## Table of mean nearest-neighbour distance, density, elastic constant C13 and minimum optical phonon frequency for crystals of space group P4/mmm

Listed are 16 crystals of space group P4/mmm with their mean nearest-neighbour distance, density, elastic constant C13 and minimum optical phonon frequency, all computed at the SevenNet-0 level in SevenNet 0.13.0.

```
crystal      mean nearest-neighbour distance (Å)  density (g/cm³)  C13 (GPa)  min. optical phonon at Γ (cm⁻¹)
Na6IBrO2                                    2.52             3.08         20                               66
TaRhIr2                                     2.74            18.44        259                               48
TaCo2Ru                                     2.62            12.71        191                               74
TbY2ClO4                                    2.37             5.25         20                              -74
Ti2Nb2Co5Ni                                 2.52             7.95        167                               50
Al2CoPt                                     2.54             9.74        165                               46
Sr2SbF                                      2.81             4.37         19                               51
AlFeNi6                                     2.49             8.14        166                              116
CoCuMo2                                     2.61             9.94        303                              111
GePb3S4                                     2.87             6.65         11                             -184
CrNi2Mo                                     2.53             8.98        220                              126
Nb3Co12Mo                                   2.55             9.31        200                               88
Ti2Co5NiW2                                  2.52            10.71        184                               55
Cd2Fe6CN                                    2.09             8.35        122                               82
TiTaCo6                                     2.54            10.22        178                              107
Al4Ni3Cu                                    2.51             5.81        124                               56
```

The elastic constant C13 is highest for CoCuMo2 and lowest for GePb3S4, at 303 GPa and 11 GPa. Density and elastic constant C13 tend to rise together: a higher density mostly means a higher elastic constant C13.

The tendency fails for TiTaCo6 compared with CrNi2Mo: density 10.22 g/cm³ against 8.98 g/cm³, yet elastic constant C13 178 GPa against 220 GPa, so its elastic constant C13 is lower despite its higher density. Mean elastic constant C13: 241 GPa for the 3 crystals that contain molybdenum, 125 GPa for the rest.

Where a frequency in the table is negative, the mode is imaginary and the structure as given is not stable.